## Sheets that contain oxygen: mean nearest-neighbour distance, ionisation energy and electron affinity

Here I have collected mean nearest-neighbour distance, ionisation energy and electron affinity for 7 sheets that contain oxygen. All values were calculated with LDA, using GPAW.

```
crystal                          form  mean nearest-neighbour distance (Å)  ionisation energy (eV)  electron affinity (eV)
TiO2                     single layer                                1.947                   8.642                   5.842
PtO2      parallel, O over a deeper O                                2.000                   6.962                   5.461
WO2                      single layer                                2.014                   6.536                   5.123
CdMoTeO6                 single layer                                1.842                   8.120                   4.936
ZrO2                     single layer                                2.082                   8.174                   3.619
HfO2                         2 layers                                2.077                   8.190                   3.490
CdPb3O4                  single layer                                2.250                   4.404                   2.963
```

There is a tendency for the electron affinity to go down as the mean nearest-neighbour distance goes up, with some exceptions. For PtO2 and CdMoTeO6 the order is different: PtO2 has the larger mean nearest-neighbour distance (2.000 Å versus 1.842 Å), while its electron affinity (5.461 eV) is larger than that of CdMoTeO6 (4.936 eV). Of all entries, CdPb3O4 shows the largest mean nearest-neighbour distance (2.250 Å) and CdMoTeO6 the smallest (1.842 Å).